We ran PBE+D3(BJ) calculations in VASP 6.6.1 for 15 point defects in crystals that contain scandium and report their change in volume per atom and distance to the site's neighbours in the following table.

```
crystal,crystal structure,defect,change in volume (%),mean distance to neighbours (Å)
ScB3N4,Imm2,16.7% Si,0.0,1.69
Sc3Se3N,P-62m,16.7% C,-0.2,2.02
ScCl3,R-3,25% Zr,-0.7,2.52
Sc2TeSe2,R3m,"25% P, −1% biaxial strain in the (0001) plane",-2.9,2.57
ScVSe2S2,P3m1,"Br-doped, cell of 24 atoms",1.7,2.58
ScNbSe2S2,P3m1,"As-doped, cell of 24 atoms",-0.6,2.62
ScSbTe2Se,R3m,7.14% Cl,-0.8,2.67
Sc2BiSbTe2Se4,P1,"S-doped, cell of 30 atoms",-1.0,2.67
ScVTe2Se2,P-6m2,"Sb-doped, cell of 24 atoms",2.0,2.73
Sc2CuSeS3,P-6m2,"Sb-doped, cell of 28 atoms",0.7,2.89
ScAgP2S6,P-31c,"La-doped, cell of 40 atoms",2.6,2.89
ScAsTeSe2,R3m,"I-doped, cell of 35 atoms",0.6,2.95
LuScBr2O2,P4mm,"Se-doped, cell of 24 atoms",-0.9,3.03
ScTaTe2Se2,P3m1,25% Bi,-1.2,3.11
ScSbTeSe2,R3m,"I-doped, cell of 35 atoms",1.2,3.14
```

The largest change in volume per atom belongs to La-doped ScAgP2S6, at 2.6 %. The smallest belongs to Sc2TeSe2 with 25% P, at -2.9 %. Sorting by the change in volume per atom does not put the distance to the site's neighbours in any recognisable order here. The mean change in volume per atom is 1.1 % among the 4 crystals that contain sulfur and -0.4 % among all others.